**Calculated minimum optical phonon frequency, longitudinal speed of sound and elastic constant C11 of crystals of three elements**

The table covers 9 crystals of three elements. Their minimum optical phonon frequency, longitudinal speed of sound and elastic constant C11 were obtained from calculations with Stillinger-Weber in LAMMPS.

<table>
<tr><th>crystal</th><th>min. optical phonon at Γ (cm⁻¹)</th><th>longitudinal speed of sound (km/s)</th><th>C11 (GPa)</th></tr>
<tr><td>Zn2TeS (P3m1)</td><td>84.9</td><td>5.376</td><td>173</td></tr>
<tr><td>Zn5SeS4 (R3m)</td><td>46.8</td><td>5.237</td><td>118</td></tr>
<tr><td>Cd6SeS5 (P-4m2)</td><td>54.8</td><td>4.744</td><td>115</td></tr>
<tr><td>Cd3SeS2 (I-4m2)</td><td>95.5</td><td>4.589</td><td>111</td></tr>
<tr><td>Cd2SeS (R3m)</td><td>84.7</td><td>4.447</td><td>108</td></tr>
<tr><td>Cd6Te5S (P-4m2)</td><td>35.8</td><td>3.598</td><td>76</td></tr>
<tr><td>ZnHg2Se3 (I-4m2)</td><td>52.8</td><td>3.356</td><td>91</td></tr>
<tr><td>ZnHg5Te6 (P31m)</td><td>40.1</td><td>2.883</td><td>66</td></tr>
<tr><td>Hg4Te3Se (R3m)</td><td>26.5</td><td>2.819</td><td>67</td></tr>
</table>

The elastic constant C11 ranges from 66 GPa for ZnHg5Te6 to 173 GPa for Zn2TeS. Crystals with a higher longitudinal speed of sound tend to have a higher elastic constant C11 as well. The trend does not hold for Cd6Te5S compared with ZnHg2Se3. With a longitudinal speed of sound of 3.598 km/s against 3.356 km/s, Cd6Te5S still has the lower elastic constant C11, 76 GPa against 91 GPa. The mean elastic constant C11 is 117 GPa for the 6 crystals that contain sulfur and 75 GPa for all others.